**Crystals of three elements and their calculated volume per atom and density**

For 7 crystals of three elements, the volume per atom and density given below were calculated at the PET-MAD-S 1.6+D3(BJ) level using UPET. The mean atomic mass is not a calculated result but follows directly from the chemical formula.

```
crystal   structure  mean atomic mass (u)  volume per atom (Å³)  density (g/cm³)
Y3Al5N8        Cmm2                 32.11                10.689             4.99
WMoS4         P-6m2                 68.01                17.902             6.31
Sr2SO          R-3m                 55.82                21.588             4.29
ZnAl2Se4      I-42m                 62.18                23.510             4.39
GaIn5P6        P31m                 69.14                24.368             4.71
MgIBr          P3m1                 77.04                30.067             4.25
HgIBr         P-4m2                135.80                36.411             6.19
```

The volume per atom ranges from 10.689 Å³ for Y3Al5N8 to 36.411 Å³ for HgIBr. The table shows a tendency for mean atomic mass and volume per atom to increase together: where the mean atomic mass is higher, the volume per atom is mostly larger. The tendency does not hold for WMoS4 compared with Sr2SO. Although the mean atomic mass of WMoS4 is higher, 68.01 u as opposed to 55.82 u, its volume per atom of 17.902 Å³ is smaller than the 21.588 Å³ of Sr2SO.